## Computed maximum zone-centre phonon frequency without LO shift, minimum optical phonon frequency and estimated Vickers hardness for a set of crystals of space group Cm

The table lists the maximum zone-centre phonon frequency without LO shift, minimum optical phonon frequency and estimated Vickers hardness of 7 crystals of space group Cm, which I calculated with PET-OMat-S in UPET 0.3.1.

```
crystal,"max. phonon at Γ, no LO shift (cm⁻¹)",min. optical phonon at Γ (cm⁻¹),estimated Vickers hardness (GPa)
AlB4P5,741.18,139,15.58
Si7GeSn4,429.27,35,5.18
Al5GaAs3P3,417.46,63,6.49
Al2GaAs2P,406.68,85,6.30
Ga5As2P3,353.56,67,6.67
AlIn4As5,320.88,49,4.19
Al3In2Sb3As2,318.69,39,3.92
```

Crystals with a higher estimated Vickers hardness mostly have a higher minimum optical phonon frequency as well. This does not hold for Si7GeSn4 and AlIn4As5. With 5.18 GPa against 4.19 GPa, Si7GeSn4 has the higher estimated Vickers hardness, yet its minimum optical phonon frequency is lower: 35 cm⁻¹ against 49 cm⁻¹. Of all entries, AlB4P5 shows the highest estimated Vickers hardness, at 15.58 GPa, while the lowest estimated Vickers hardness belongs to Al3In2Sb3As2, at 3.92 GPa. The 4 crystals that contain phosphorus have a mean estimated Vickers hardness of 8.76 GPa, the others one of 4.43 GPa.